Crystals that contain germanium and their formation energy and maximum atomic spin moment

Below are 9 crystals that contain germanium with their formation energy and maximum atomic spin moment. The values come from calculations with PBE, run in VASP 6.6.1. The calculations do not give the mean atomic mass. The formula does.

```
crystal	structure	formation energy (eV/atom)	mean atomic mass (u)	max. spin moment of an atom (μB)
Hf10V3Ge	P6_3/mmc	-0.05	144	0.23
Y2Cr3Ge5	C2/c	-0.33	70	2.22
Ti4Ni4Ge7	I4/mmm	-0.51	62	0.00
V2Rh3Ge	P6_3/mmc	-0.21	81	0.00
Co2Pd2SiGe	Pm	-0.37	72	0.78
Mn2AuGe	P4/mmm	0.05	95	3.55
Lu2CoGe4	Cmcm	-0.55	100	0.00
Sc4Co7Ge6	Im-3m	-0.61	60	0.00
Mn5Ge3	P6_3/mcm	-0.12	62	3.10
```

Crystals with a larger maximum atomic spin moment mostly have a higher formation energy. One exception is Y2Cr3Ge5. It has a larger maximum atomic spin moment than Hf10V3Ge (2.22 μB against 0.23 μB), but a lower formation energy (-0.33 eV/atom against -0.05 eV/atom).

Among the crystals, 3 contain cobalt. On average, their formation energy is -0.51 eV/atom. The remaining crystals average -0.20 eV/atom. The formation energy is highest for Mn2AuGe (0.05 eV/atom) and lowest for Sc4Co7Ge6 (-0.61 eV/atom).